The band gap and density of crystals of space group P2_1/c, as calculated

For 11 crystals of space group P2_1/c, the band gap and density were calculated with r2SCAN, using VASP, and are collected in the following table. The mean atomic mass in the table was not calculated but follows from the formula of each crystal.

```
crystal    mean atomic mass (u)  band gap (eV)  density (g/cm³)
IrBi2                       203          0.000            13.45
Na3ScF6                      23          7.926             2.96
RbAuCl4                      71          1.668             3.87
HfSe2                       112          0.885             8.04
Sr2ZrHfO6                    54          4.412             6.53
K2CO3                        23          4.613             2.47
VTeO4                        40          0.837             5.28
TlBS3                        62          1.968             4.71
Pt5Te4                      165          0.000            12.56
RuP4                         45          0.989             4.84
Ca2MgWO6                     38          3.770             5.49
```

A tendency can be seen for the mean atomic mass to be higher where the density is higher. Against this tendency, Ca2MgWO6 has a higher density than RbAuCl4 (5.49 g/cm³ against 3.87 g/cm³) and still a lower mean atomic mass (38 u against 71 u).

For RbAuCl4 a volume per atom of 30.4 Å³ is found, compared with 11.6 Å³ for Ca2MgWO6. Density being the mean atomic mass over the volume per atom, this larger volume accounts for RbAuCl4 being less dense than Ca2MgWO6 despite its heavier atoms. The density is highest for IrBi2 (13.45 g/cm³) and lowest for K2CO3 (2.47 g/cm³).